## Calculated mean nearest-neighbour distance and density of crystals that contain titanium

The table lists the mean nearest-neighbour distance and density of 15 crystals that contain titanium, calculated with LAK in VASP 6.6.1. The mean atomic mass was not a calculated result but followed from the formula.

<table>
<tr><th>crystal</th><th>structure</th><th>mean atomic mass (u)</th><th>mean nearest-neighbour distance (Å)</th><th>density (g/cm³)</th></tr>
<tr><td>BaSrTi2O6</td><td>P4/mmm</td><td>42</td><td>2.15</td><td>5.449</td></tr>
<tr><td>TiPtGe2</td><td>Pmn2_1</td><td>97</td><td>2.60</td><td>9.390</td></tr>
<tr><td>Ba2TiPbO6</td><td>Fm-3m</td><td>63</td><td>2.21</td><td>7.074</td></tr>
<tr><td>TiSi2</td><td>fluorite</td><td>35</td><td>2.59</td><td>3.244</td></tr>
<tr><td>ZrTiWSi6</td><td>P2</td><td>55</td><td>2.56</td><td>6.151</td></tr>
<tr><td>TiSi2</td><td>I4/mmm</td><td>35</td><td>2.61</td><td>4.058</td></tr>
<tr><td>HfTiWSi6</td><td>P2</td><td>64</td><td>2.55</td><td>7.338</td></tr>
<tr><td>Zr2HfTiO8</td><td>P-1</td><td>45</td><td>2.03</td><td>6.004</td></tr>
<tr><td>TiNbPb2O6</td><td>P4mm</td><td>65</td><td>2.12</td><td>8.052</td></tr>
<tr><td>BaTiO3</td><td>cubic perovskite</td><td>47</td><td>2.19</td><td>5.850</td></tr>
<tr><td>TiVRu2</td><td>Heusler</td><td>75</td><td>2.65</td><td>8.676</td></tr>
<tr><td>Ti3AlNi4</td><td>Im-3m</td><td>51</td><td>2.60</td><td>6.203</td></tr>
<tr><td>Ti5Si3</td><td>P6_3/mcm</td><td>40</td><td>2.58</td><td>4.281</td></tr>
<tr><td>HfTiNb2N4</td><td>P2/m</td><td>59</td><td>2.19</td><td>8.885</td></tr>
<tr><td>TiPtSi</td><td>half-Heusler</td><td>90</td><td>2.56</td><td>8.748</td></tr>
</table>

We saw no clear link between the mean atomic mass and the mean nearest-neighbour distance of these crystals. At the top of the range in mean nearest-neighbour distance stood TiVRu2 with 2.65 Å, and at the bottom Zr2HfTiO8 with 2.03 Å. The calculations gave no answer on whether each of these crystals can be made. Some have been described only on paper.